Computed maximum shift of a host atom and outward shift of the neighbours, zinc vacancies in crystals that contain tellurium

This data set lists the maximum shift of a host atom and outward shift of the neighbours of 11 zinc vacancies in crystals that contain tellurium. All values were calculated with PBEsol in the unnamed plane-wave code.

```
crystal      crystal structure                                                defect  max. shift of a host atom (Å)  mean outward shift of neighbours (Å)
Zn3TeO6                     R3            Zn vacancy (site 3 of 3), cell of 39 atoms                           0.15                                   0.1
Zn2BeTeSe2                P3m1           Zn vacancy (next to 4 Se), cell of 23 atoms                           0.15                                  -0.1
ZnHg2Te3                    Cm            Zn vacancy (site 1 of 2), cell of 23 atoms                           0.24                                  -0.2
Zn5Te3S2                   R3m            Zn vacancy (site 2 of 5), cell of 29 atoms                           0.27                                  -0.3
Zn5Te2Se2S                 R3m           Zn vacancy (next to 4 Te), cell of 29 atoms                           0.29                                  -0.3
MgZn2Cd2Te5                R3m            Zn vacancy (site 1 of 2), cell of 29 atoms                           0.29                                  -0.1
Zn4TeSe3                   R3m            Zn vacancy (site 4 of 4), cell of 31 atoms                           0.30                                  -0.2
ZnHg3Te2Se2                 Cm                          Zn vacancy, cell of 31 atoms                           0.33                                  -0.1
Zn2Hg3Te4Se                R3m  Zn vacancy (next to 3 Se and 1 Te), cell of 29 atoms                           0.35                                   0.1
HgZnTe2                 P6_3mc                          Zn vacancy, cell of 31 atoms                           0.40                                  -0.2
Zn5Cd5Te8S2                 Cm            Zn vacancy (site 5 of 5), cell of 39 atoms                           0.41                                  -0.2
```

Sorting by maximum shift of a host atom does not bring the values of outward shift of the neighbours into any recognisable order.